Volume per atom and elastic constant C33 of crystals of three elements: calculated values

We consider 14 crystals of three elements. For each of them, volume per atom and elastic constant C33 were calculated with PBEsol, using the unnamed plane-wave code.

| crystal | structure | volume per atom (Å³) | C33 (GPa) |
|---|---|---|---|
| TaVAl6 | P4/mmm | 15.02 | 281.7 |
| MgHgO2 | R-3m | 13.29 | 411.5 |
| Ba3Y2O6 | I4/mmm | 18.20 | 138.4 |
| VMo3N4 | P-6m2 | 9.52 | 820.9 |
| ScGa5N6 | R3 | 11.81 | 282.2 |
| NaGaTe2 | I4/mcm | 27.66 | 74.3 |
| YSc4N5 | R-3m | 11.76 | 415.5 |
| In6SbAs5 | P3m1 | 29.25 | 98.2 |
| BaAlSi | P-6m2 | 26.85 | 75.0 |
| Ga3In2N5 | I-4m2 | 12.91 | 229.4 |
| HfAgSn | P-62m | 20.10 | 133.6 |
| In7As6P | R3m | 27.79 | 104.9 |
| InNiCu2 | P4/mmm | 13.16 | 192.3 |
| SrNiCl6 | R-3m | 23.18 | 80.7 |

- The largest volume per atom in the table belongs to In6SbAs5, at 29.25 Å³. The smallest belongs to VMo3N4, at 9.52 Å³.
- The elastic constant C33 and the volume per atom are roughly opposed here. A higher elastic constant C33 generally comes with a smaller volume per atom.
- An example against the trend is TaVAl6 compared with InNiCu2. With 281.7 GPa against 192.3 GPa, TaVAl6 has the higher elastic constant C33. Its volume per atom, however, is larger: 15.02 Å³ against 13.16 Å³.
- Split the table into two groups. The 4 crystals that contain nitrogen have a mean volume per atom of 11.50 Å³. The others have a mean of 21.45 Å³.